Crystals of space group Pm: volume per atom, density of states near the Fermi level and formation energy

The table we put together listed the volume per atom, density of states near the Fermi level and formation energy of 13 crystals of space group Pm, all calculated with PBEsol in VASP.

```
crystal       volume per atom (Å³)  DOS within 0.2 eV of the Fermi level (states/eV per atom)  formation energy (eV/atom)
ZnBe3TeO3                    13.93                                                      0.081                      -1.710
ZrTi3Si2Ge2                  15.80                                                      0.370                      -0.778
Ti3Co2Pt2Si                  13.78                                                      0.587                      -0.668
CoPt3SiGe3                   14.94                                                      0.313                      -0.524
NiPd3Ge4                     15.18                                                      0.284                      -0.457
Ni3PdSi2Sn2                  15.04                                                      0.429                      -0.439
Al6Cu3Pt                     14.94                                                      0.266                      -0.386
VCo3Ni2SiGe2                 11.62                                                      0.895                      -0.293
ZrCo2NiGe4                   14.48                                                      0.539                      -0.288
CuAg5Sn2                     17.48                                                      0.262                      -0.018
Co3NiC2                       8.89                                                      0.612                       0.018
InBSbAs                      22.62                                                      0.135                       0.330
Si3GeC4                      14.62                                                      0.267                       0.682
```

Here volume per atom did not follow formation energy in either direction in any clear way. Si3GeC4 stood out with the highest formation energy of the set, 0.682 eV/atom, and ZnBe3TeO3 with the lowest formation energy, -1.710 eV/atom. Whether each of these crystals can be made was not something these calculations could answer, and some of them exist only on paper.